**Table of volume per atom and density for crystals of space group I4_1/amd**

For 6 crystals of space group I4_1/amd, the volume per atom and density were calculated with MACE-MPA-0 in MACE and are given in the table. The mean atomic mass follows from the chemical formula alone.

| crystal | volume per atom (Å³) | density (g/cm³) | mean atomic mass (u) |
|---|---|---|---|
| TiAl2 | 15.76 | 3.576 | 33.9 |
| ZrSiO4 | 11.36 | 4.465 | 30.6 |
| CoNiSi4 | 13.14 | 4.844 | 38.3 |
| V2H | 9.81 | 5.806 | 34.3 |
| V2N | 10.66 | 6.018 | 38.6 |
| NbMoN2 | 10.77 | 8.361 | 54.2 |

The volume per atom ranges from 9.81 Å³ for V2H to 15.76 Å³ for TiAl2. Most crystals with a higher density show a smaller volume per atom.

Compared with V2H, NbMoN2 goes against the tendency. Its density is higher (8.361 g/cm³ against 5.806 g/cm³), but its volume per atom is larger (10.77 Å³ against 9.81 Å³). One might expect V2H to be denser, because its volume per atom is smaller. The atoms of NbMoN2 are heavier on average, however. Their mean atomic mass is 54.2 u, while that of V2H is 34.3 u. With density given by mass over volume per atom, this makes NbMoN2 the denser of the two.